# Work function, density of states near the Fermi level and mean nearest-neighbour distance of films with (001) faces that contain palladium

Below you'll find work function, density of states near the Fermi level and mean nearest-neighbour distance of 10 films with (001) faces that contain palladium, as calculated with PBE in VASP 6.6.1.

```
crystal,crystal structure,film,work function (eV),DOS within 0.2 eV of the Fermi level (states/eV per atom),mean nearest-neighbour distance (Å)
Cu2Pd(001),–,"11 Å, Pd at the surface",5.13,0.520,2.57
PdTeSe(001),C2/m,5.8 Å,4.65,0.461,2.55
PdSe2(001),Pa-3,9.3 Å,4.81,0.461,2.47
Al2Pd3Ge(001),–,"7 Å, Ge at the surface",4.42,0.333,2.57
Pd(001),–,"10 Å, Pd at the surface",5.12,2.179,2.77
NiPd2IrGe2(001),P-4m2,6.4 Å,4.62,0.693,2.57
Pd5Pt2(001),–,"14 Å, Pt at the surface",5.69,2.224,2.77
AlPd(001),P2_13,7.4 Å,4.43,0.318,2.56
PdAs2(001),Pa-3,9.1 Å,4.88,0.464,2.47
PdSbTe(001),P2_13,10.0 Å,4.52,0.422,2.68
```

In general, a larger work function comes with a higher density of states near the Fermi level in this table. Against the tendency, PdSe2(001) and NiPd2IrGe2(001) stand the other way round in density of states near the Fermi level: PdSe2(001) has the larger work function (4.81 eV vs. 4.62 eV), but a density of states near the Fermi level of 0.461 states/eV per atom, which is lower than 0.693 states/eV per atom.

Of all entries, Pd5Pt2(001) shows the highest density of states near the Fermi level, 2.224 states/eV per atom, and AlPd(001) the lowest, 0.318 states/eV per atom. The work function of Cu2Pd(001) (5.13 eV) is close to that of Pd(001) (5.12 eV). Their density of states near the Fermi level, however, is 0.520 states/eV per atom and 2.179 states/eV per atom respectively.